The following table gives 10 crystals of space group Pmn2_1 together with their minimum direct gaps, as obtained from PBE calculations run in SIESTA 5.4.2. The structures themselves come from an earlier relaxation with PBEsol, not from the method used for the properties. Do not mistake the mean atomic mass for a computed property, because it comes straight from the formula of each crystal.

```
crystal    mean atomic mass (u)  minimum direct gap (eV)
CaSO4                      22.7                     6.42
PbSO4                      50.5                     4.22
CdSO4                      34.7                     3.61
SiGeO4                     27.5                     2.58
AlGaO3                     28.9                     2.53
Zn2SeS                     60.4                     1.93
ZnCu2SiS4                  43.6                     1.69
TiWO5                      44.5                     1.51
HfWO5                      63.2                     0.84
FeTeSe                     87.5                     0.58
```

The minimum direct gap is largest for CaSO4 (6.42 eV) and smallest for FeTeSe (0.58 eV). As a rule, though not without exceptions, the crystals whose minimum direct gap is larger have a lower mean atomic mass. Look at PbSO4 and AlGaO3 to see that the rule is not strict: PbSO4 has a larger minimum direct gap (4.22 eV against 2.53 eV), but a higher mean atomic mass (50.5 u against 28.9 u). Averaged over the 5 crystals that contain sulfur, the minimum direct gap is 3.57 eV. For the remaining crystals the average is 1.61 eV.